The table below collects the mean nearest-neighbour distance and effective electron mass for 10 single layers. Every value comes from an r2SCAN+rVV10 calculation carried out in VASP.

| crystal | mean nearest-neighbour distance (Å) | electron mass (mₑ) |
|---|---|---|
| GeSnSb4Te8 | 3.00 | 0.096 |
| Bi2Te3 | 3.10 | 0.106 |
| GeBi2Te4 | 3.01 | 0.111 |
| GeBiSbTe4 | 2.98 | 0.111 |
| Ga3In3Te2Se4 | 2.54 | 0.203 |
| AlGa2In3Te2Se4 | 2.54 | 0.215 |
| SiSeS | 2.37 | 0.253 |
| Bi2BrClO2 | 2.58 | 0.267 |
| SnPb3O4 | 2.24 | 0.467 |
| VTeSe | 2.56 | 0.792 |

In general, the effective electron mass runs against the mean nearest-neighbour distance: where the mean nearest-neighbour distance is larger, the effective electron mass is usually smaller. Set against SiSeS, VTeSe breaks the pattern: with 2.56 Å its mean nearest-neighbour distance is larger than the 2.37 Å of SiSeS, but with 0.792 mₑ its effective electron mass is larger than the 0.253 mₑ of SiSeS. The mean effective electron mass is 0.106 mₑ among the 3 crystals that contain germanium and 0.329 mₑ among the rest.